**Results for crystals of space group Fm-3m: calculated electron–phonon coupling constant and maximum zone-centre phonon frequency without LO shift**

This table reports calculated electron–phonon coupling constant and maximum zone-centre phonon frequency without LO shift for 17 crystals of space group Fm-3m. All values come from PBEsol calculations performed in the unnamed plane-wave code.

\begin{tabular}{lrr}
\hline
crystal & electron–phonon coupling λ & max. phonon at Γ, no LO shift (cm⁻¹) \\
\hline
InAg7 & 0.184 & 174.33 \\
Ta3W & 0.593 & 183.89 \\
HfZn3 & 0.344 & 188.16 \\
Pt7Sn & 0.339 & 192.73 \\
Nb3Mo & 0.681 & 242.78 \\
Cu7Au & 0.139 & 261.26 \\
NiCu7 & 0.089 & 272.52 \\
Cu7Rh & 0.143 & 283.24 \\
V3W & 0.743 & 287.16 \\
Al7Ag & 0.423 & 330.48 \\
Al7Pt & 0.504 & 372.93 \\
Mg2Sc6O & 0.401 & 380.37 \\
Sc6Al2O & 0.356 & 456.30 \\
Sc6Ga2O & 0.417 & 474.42 \\
Ni6Cu2C & 0.047 & 685.40 \\
Ba2TiTaO6 & 0.161 & 743.27 \\
Ba2ZrTaO6 & 0.198 & 764.79 \\
\hline
\end{tabular}

No clear relation between electron–phonon coupling constant and maximum zone-centre phonon frequency without LO shift is apparent in this table. With an electron–phonon coupling constant of 0.743, V3W stands at the top of the set. Ni6Cu2C stands at the bottom, with 0.047. Of the crystals in the table, 4 contain copper. Their electron–phonon coupling constant averages 0.104, against 0.411 for the others.